**Crystals of space group C2 compared by effective electron mass, effective hole mass and density**

For 14 crystals of space group C2 the table gives effective electron mass, effective hole mass and density, each value calculated at the r2SCAN level with VASP.

| crystal | electron mass (mₑ) | hole mass (mₑ) | density (g/cm³) |
|---|---|---|---|
| Si2GeSnO8 | 0.59 | 3.4 | 3.442 |
| Sc2AlInSi4O14 | 0.93 | 2.7 | 3.848 |
| LuYSi2O7 | 0.51 | 2.5 | 5.089 |
| YInSi2O7 | 0.48 | 2.5 | 4.498 |
| Al2Ag2SO3 | 0.30 | 1.9 | 4.991 |
| Sc2In2P3F3 | 0.28 | 1.3 | 3.830 |
| SiSe2 | 0.51 | 1.2 | 3.305 |
| CaMgHN | 1.33 | 1.2 | 2.510 |
| CaCu2GeSe2S2 | 0.22 | 0.9 | 4.342 |
| Sc6GaInN8 | 0.45 | 0.6 | 5.156 |
| Al2GaAg3Se6 | 0.14 | 0.3 | 5.176 |
| Al3InCu2Au2Te8 | 0.09 | 0.2 | 6.132 |
| Cd4Hg2Te4SeS | 0.05 | 0.1 | 6.255 |
| Zn2Sn2As3P | 0.04 | 0.1 | 5.269 |

There is a tendency here: where the effective electron mass is larger, the effective hole mass is usually larger too. An exception is CaMgHN: its effective electron mass is larger than that of YInSi2O7 (1.33 mₑ against 0.48 mₑ), yet its effective hole mass is smaller (1.2 mₑ against 2.5 mₑ). Of the crystals here, 5 contain oxygen. Their mean effective hole mass is 2.6 mₑ, against 0.7 mₑ for the others.